# Crystals of three elements compared by elastic constant C12, elastic constant C11 and minimum optical phonon frequency

The table lists elastic constant C12, elastic constant C11 and minimum optical phonon frequency for 7 crystals of three elements. All values were calculated with Stillinger-Weber in LAMMPS 22 Jul 2025.

\begin{tabular}{lrrrr}
\hline
crystal & structure & C12 (GPa) & C11 (GPa) & min. optical phonon at Γ (cm⁻¹) \\
\hline
Zn3TeS2 & P3m1 & 95 & 190 & 68.4 \\
Zn2HgS3 & P6\_3mc & 67 & 128 & 29.2 \\
Zn8TeSe7 & R3m & 58 & 129 & 25.8 \\
Hg5TeS4 & I-4m2 & 43 & 87 & 36.9 \\
Hg3SeS2 & I-4m2 & 41 & 95 & 58.2 \\
HgZnTe2 & R3m & 38 & 78 & 45.3 \\
Cd7Se2S5 & R3m & 34 & 113 & 35.7 \\
\hline
\end{tabular}

Zn3TeS2 has the highest minimum optical phonon frequency in the table, 68.4 cm⁻¹. Zn8TeSe7 has the lowest minimum optical phonon frequency, 25.8 cm⁻¹. In this table the minimum optical phonon frequency neither rises nor falls with the elastic constant C11 in any clear way.